### Calculated density of states near the Fermi level and Fermi velocity for crystals of space group P4/mmm

For this table I ran VASP 6.6.1 with MS2 on 13 crystals of space group P4/mmm and took their density of states near the Fermi level and Fermi velocity from the output. Before these calculations I had relaxed the crystal structures with PBEsol. The column with the mean atomic mass is taken from the formula, not from the calculations.

<table>
<tr><th>crystal</th><th>DOS within 0.2 eV of the Fermi level (states/eV per atom)</th><th>mean atomic mass (u)</th><th>mean Fermi velocity (×10⁵ m/s)</th></tr>
<tr><td>TiNbN2</td><td>0.433</td><td>42.2</td><td>8.2</td></tr>
<tr><td>NaInO</td><td>0.222</td><td>51.3</td><td>5.8</td></tr>
<tr><td>MnGa2Fe</td><td>0.597</td><td>62.6</td><td>3.4</td></tr>
<tr><td>ZnNiCu2</td><td>0.266</td><td>62.8</td><td>6.8</td></tr>
<tr><td>MnGa2Ru</td><td>0.438</td><td>73.9</td><td>4.4</td></tr>
<tr><td>ZnPd</td><td>0.206</td><td>85.9</td><td>10.7</td></tr>
<tr><td>Al2PtRh</td><td>0.403</td><td>88.0</td><td>6.0</td></tr>
<tr><td>NiCu2Hg</td><td>0.296</td><td>96.6</td><td>5.9</td></tr>
<tr><td>Ti2PtRh</td><td>1.093</td><td>98.4</td><td>3.6</td></tr>
<tr><td>Ga2PtRh</td><td>0.438</td><td>109.4</td><td>5.4</td></tr>
<tr><td>FeNiPt2</td><td>0.631</td><td>126.2</td><td>4.3</td></tr>
<tr><td>CuIr</td><td>1.473</td><td>127.9</td><td>3.5</td></tr>
<tr><td>ZnPt</td><td>0.218</td><td>130.2</td><td>11.3</td></tr>
</table>

Where the Fermi velocity is higher, the density of states near the Fermi level is mostly lower. I'd point out TiNbN2 and NaInO as a counterexample. TiNbN2 has a Fermi velocity of 8.2 ×10⁵ m/s and NaInO one of 5.8 ×10⁵ m/s, while their densities of states near the Fermi level are 0.433 states/eV per atom and 0.222 states/eV per atom, so the density of states near the Fermi level of TiNbN2 is higher. I averaged the Fermi velocity separately: 9.6 ×10⁵ m/s for the 3 crystals that contain zinc, and 5.0 ×10⁵ m/s for the rest. The spread in Fermi velocity is set by ZnPt, at 11.3 ×10⁵ m/s, and MnGa2Fe, at 3.4 ×10⁵ m/s.